Crystals that contain oxygen: calculated elastic constant C44, Young's modulus and elastic constant C11

I calculated the elastic constant C44, Young's modulus and elastic constant C11 of 17 crystals that contain oxygen with MACE-MPA-0, using MACE 0.3.16, and collect the results in the table below.

```
crystal            structure  C44 (GPa)  Young's modulus (GPa)  C11 (GPa)
Cs2TaNbO6              Fm-3m      105.3                    263     310.47
CaTi2SnO6              Fm-3m       90.5                    244     324.66
Ba3Zr2TiO9             P-3m1       88.5                    219     267.90
Ba2SrRu3O9            P4/mmm       69.6                    159     223.49
Sr2TiO4               I4/mmm       64.7                    175     223.34
AlGaO3      cubic perovskite       64.5                    187     265.35
ZrTeO                  P2_13       61.3                     93     147.97
Mg4SiSnO8                I-4       50.0                     96     126.88
AlGaCO                   R3m       47.6                    139     263.76
Na2LaNdO4              I-4m2       45.6                    109     161.71
ZrCdO3                   R32       32.6                     96     203.63
ZrSiO4                 F-43m       20.4                     44     113.21
ScSb5O12                R-3m       20.1                     90     178.19
CaPt3PbO8                R3m       18.2                     80     196.04
Sr2GaAgO4             P4/mmm       14.7                     89     161.91
NaAg7O4                 R-3m        4.4                     10      53.67
InAgGe2O6                R-3        0.8                     60     237.16
```

Of the crystals in the table, CaTi2SnO6 has the highest elastic constant C11, 324.66 GPa, and NaAg7O4 has the lowest, 53.67 GPa. The elastic constant C11 and the Young's modulus broadly go together in this table. A higher elastic constant C11 usually comes with a higher Young's modulus.

This does not hold for InAgGe2O6 and Na2LaNdO4. Although InAgGe2O6 has the higher elastic constant C11 (237.16 GPa against 161.71 GPa), its Young's modulus (60 GPa) is lower than that of Na2LaNdO4 (109 GPa). Of the crystals in the table, 3 contain titanium. Their elastic constant C11 averages 271.97 GPa, against 188.82 GPa for all others.